Calculated values of gap between filled and empty levels and maximum shift of a host atom are tabulated for 10 point defects in crystals that contain calcium. The method is r2SCAN and the program VASP.

```
crystal,crystal structure,defect,gap between filled and empty levels (eV),max. shift of a host atom (Å)
Ba3CaRu2O9,P6_3/mmc,"Ba vacancy (site 1 of 2), cell of 29 atoms",0.0,0.202
CaWO4,I4_1/a,"W interstitial, cell of 25 atoms",1.4,0.390
CaCN2,R-3m,"Cu interstitial, cell of 33 atoms",0.0,0.151
CaBe2As2,P-3m1,"Ca interstitial, cell of 46 atoms",0.0,0.247
CaH2,Pnma,"H interstitial, cell of 25 atoms",0.7,0.125
CaTeO4,I4_1/a,"O vacancy, cell of 23 atoms",2.8,0.279
SrCaTi2O6,I-42m,"Ca vacancy, cell of 39 atoms",0.0,0.233
Ca2BrN,R-3m,"Ca vacancy, cell of 27 atoms",0.5,0.226
CaSiO3,P-1,"O vacancy (site 4 of 9), cell of 29 atoms",3.7,0.149
CaSeO4,I4_1/a,"Se vacancy, cell of 23 atoms",0.9,1.246
```

The maximum shift of a host atom hardly differs between the Cu interstitial in CaCN2 and the O vacancy in CaSiO3 (0.151 Å, 0.149 Å), while the gap between filled and empty levels does: 0.0 eV against 3.7 eV. In this table the maximum shift of a host atom and the gap between filled and empty levels show no clear relation. The mean gap between filled and empty levels is 1.5 eV over the 6 crystals that contain oxygen and 0.3 eV over the remainder.